Table of minimum direct gaps for crystals that contain magnesium

This table contains 14 crystals that contain magnesium. Their minimum direct gaps were computed with revPBE in SIESTA 5.4.2. Relaxation of the crystal structures had been carried out with PBE before these calculations. The column of mean atomic mass is taken from the formulae and does not depend on the calculations.

| crystal | mean atomic mass (u) | minimum direct gap (eV) |
|---|---|---|
| MgZnSi2O6 (R3) | 24 | 4.65 |
| ScAlMgO4 (R3m) | 23 | 4.37 |
| Mg4HfSiO8 (C2/m) | 31 | 3.44 |
| Mg3ZnO4 (Cmmm) | 25 | 3.37 |
| MgHgC2O6 (R-3) | 34 | 3.15 |
| MgZnGe2O6 (R3) | 33 | 2.96 |
| MgGeO3 (C2/c) | 29 | 2.70 |
| Mg2CdO3 (Immm) | 35 | 2.34 |
| MgZnSn2O6 (R3) | 42 | 2.04 |
| MgZn5Se3S3 (P3m1) | 57 | 1.80 |
| Mg3ZnS4 (Cmmm) | 33 | 1.68 |
| MgPbSeS (R3m) | 86 | 1.32 |
| MgCd5Se3S3 (P3m1) | 77 | 1.05 |
| Mg3ZnSe4 (Cmmm) | 57 | 0.98 |

The largest minimum direct gap in the table is found for MgZnSi2O6 (4.65 eV), the smallest for Mg3ZnSe4 (0.98 eV). Crystals with a higher mean atomic mass tend to have a smaller minimum direct gap. The tendency is not followed by Mg2CdO3 and Mg3ZnS4. Although the mean atomic mass of Mg2CdO3 is higher (35 u against 33 u), its minimum direct gap is larger than that of Mg3ZnS4 (2.34 eV against 1.68 eV). Likewise, MgHgC2O6 is found to have a higher mean atomic mass than MgGeO3, 34 u as opposed to 29 u, while its minimum direct gap is nevertheless larger, with 3.15 eV for MgHgC2O6 and 2.70 eV for MgGeO3.